Computed maximum zone-centre phonon frequency without LO shift and minimum optical phonon frequency for a set of crystals that contain selenium

Calculated values of maximum zone-centre phonon frequency without LO shift and minimum optical phonon frequency are given for 12 crystals that contain selenium. All calculations were carried out in UPET 0.3.1 at the PET-OMat-S+D3(BJ) level.

```
crystal,structure,"max. phonon at Γ, no LO shift (cm⁻¹)",min. optical phonon at Γ (cm⁻¹)
Ga5InSe4S2,Cm,317,50.47
MoTeSe,P6_3mc,325,28.15
In2Se2S,P-3m1,221,-102.98
Ga2Cu2Se3S,C2,326,55.05
AlAuTeSe,Pmm2,281,-75.57
MgCdSeS,P3m1,339,46.51
Sn4SeS7,P3m1,350,18.25
Cd4TeSe3,P3m1,193,20.85
Mg4TeSe2S,Pm,348,44.84
CaZn2SeS2,P3m1,352,18.19
MgZnSe2,P6_3mc,334,32.02
Zr3SeS5,R3,328,65.27
```

No tendency linking the minimum optical phonon frequency to the maximum zone-centre phonon frequency without LO shift could be identified from these data. The minimum optical phonon frequencies range from -102.98 cm⁻¹ for In2Se2S to 65.27 cm⁻¹ for Zr3SeS5. In the table of phonon frequencies, negative values denote imaginary frequencies. Their presence indicates that the structure is not stable in this form. No statement on the synthesis of these crystals is implied by the calculations, and a number of them are hypothetical.